### Computed densities of states near the Fermi level in crystals of three elements

We calculated the densities of states near the Fermi level of 7 crystals of three elements with PBEsol in SIESTA 5.4.2 and give the results in the table. These values rest on structures relaxed earlier with PBE. The column for mean atomic mass is taken from the formula alone.

```
crystal   structure  DOS within 0.2 eV of the Fermi level (states/eV per atom)  mean atomic mass (u)
GePb2C       P6_3mc                                                      0.390                 124.8
NiPtGe2      Pmc2_1                                                      0.303                  99.8
ZrTaSi2      Pmc2_1                                                      0.426                  82.1
BaNi2As2       C2/m                                                      0.731                  80.9
VMo3P4         Pmm2                                                      0.548                  57.8
V6AlP          Pm-3                                                      1.357                  45.5
Ti4Si3Ge       P2/m                                                      0.542                  43.5
```

Of the crystals in the table, V6AlP has the highest density of states near the Fermi level, 1.357 states/eV per atom, and NiPtGe2 the lowest, 0.303 states/eV per atom. As a tendency, the crystals with the higher densities of states near the Fermi level are those with the lower mean atomic masses, with some exceptions. BaNi2As2 and Ti4Si3Ge go the other way. Although the density of states near the Fermi level of BaNi2As2 is higher (0.731 states/eV per atom versus 0.542 states/eV per atom), its mean atomic mass of 80.9 u is higher than the 43.5 u found for Ti4Si3Ge. Taking only the 3 crystals that contain germanium, the mean density of states near the Fermi level comes to 0.412 states/eV per atom, against 0.765 states/eV per atom for the remaining ones.